Listed here are 11 crystals that contain rubidium with their Young's modulus and mean nearest-neighbour distance. The values come from calculations with PBE+D3(BJ), run in CP2K.

```json
[
  {"crystal": "CsRbGeF6", "structure": "F-43m", "Young's modulus (GPa)": 18.33, "mean nearest-neighbour distance (Å)": 2.136},
  {"crystal": "CsRbCl2", "structure": "P4/mmm", "Young's modulus (GPa)": 27.12, "mean nearest-neighbour distance (Å)": 3.514},
  {"crystal": "Rb4PBr", "structure": "P-6m2", "Young's modulus (GPa)": 15.13, "mean nearest-neighbour distance (Å)": 3.405},
  {"crystal": "CsRbMg2Cl6", "structure": "P-6m2", "Young's modulus (GPa)": 18.37, "mean nearest-neighbour distance (Å)": 2.734},
  {"crystal": "CsRbI2", "structure": "P4/mmm", "Young's modulus (GPa)": 19.58, "mean nearest-neighbour distance (Å)": 3.897},
  {"crystal": "RbCl", "structure": "rock salt", "Young's modulus (GPa)": 21.62, "mean nearest-neighbour distance (Å)": 3.313},
  {"crystal": "RbKSn2O3", "structure": "R-3m", "Young's modulus (GPa)": 46.98, "mean nearest-neighbour distance (Å)": 2.358},
  {"crystal": "RbSnIBr2", "structure": "P4/mmm", "Young's modulus (GPa)": 23.02, "mean nearest-neighbour distance (Å)": 3.174},
  {"crystal": "RbSrIBr2", "structure": "P4/mmm", "Young's modulus (GPa)": 20.82, "mean nearest-neighbour distance (Å)": 3.246},
  {"crystal": "RbGeIBr2", "structure": "P4/mmm", "Young's modulus (GPa)": 33.80, "mean nearest-neighbour distance (Å)": 3.006},
  {"crystal": "RbPb2I5", "structure": "I4/mcm", "Young's modulus (GPa)": 25.49, "mean nearest-neighbour distance (Å)": 3.286}
]
```

Of the crystals listed, CsRbI2 has the largest mean nearest-neighbour distance, 3.897 Å, and CsRbGeF6 the smallest, 2.136 Å. In this set, the Young's modulus does not follow the mean nearest-neighbour distance in any recognizable way.